Calculated density and mean nearest-neighbour distance of crystals that contain arsenic

Calculations with CHGNet 0.3.0 in the chgnet package were carried out for 11 crystals that contain arsenic. The table gives the resulting density and mean nearest-neighbour distance. The column for mean atomic mass requires no calculation of the kind described above. It is determined by the formula.

| crystal | mean atomic mass (u) | density (g/cm³) | mean nearest-neighbour distance (Å) |
|---|---|---|---|
| Nb2AsP (Imm2) | 73 | 7.135 | 2.574 |
| MoAs (Pnma) | 85 | 8.568 | 2.553 |
| AlIn2Sb2As (Pm) | 96 | 5.018 | 2.662 |
| In2AsP (Cm) | 84 | 4.972 | 2.600 |
| SrCu2As2 (P-3m1) | 73 | 5.742 | 2.587 |
| Cd3BiAs2N (P-6m2) | 101 | 6.168 | 2.509 |
| B2SbAs (Pm) | 55 | 5.590 | 2.124 |
| Al5InAs6 (P3m1) | 58 | 3.956 | 2.493 |
| Fe3AsO7 (R3m) | 32 | 4.191 | 1.831 |
| Al5GaSb2As4 (P1) | 62 | 4.068 | 2.514 |
| Al12SbAs9P2 (Pm) | 49 | 3.498 | 2.445 |

In most cases, a crystal with a larger mean nearest-neighbour distance also has a higher mean atomic mass. Comparing SrCu2As2 with Cd3BiAs2N gives a counterexample. The mean nearest-neighbour distance is larger for SrCu2As2 (2.587 Å against 2.509 Å), while the mean atomic mass is lower (73 u against 101 u). A similar mean nearest-neighbour distance does not imply a similar mean atomic mass: Cd3BiAs2N (2.509 Å) and Al5InAs6 (2.493 Å) have values of the mean atomic mass of 101 u and 58 u.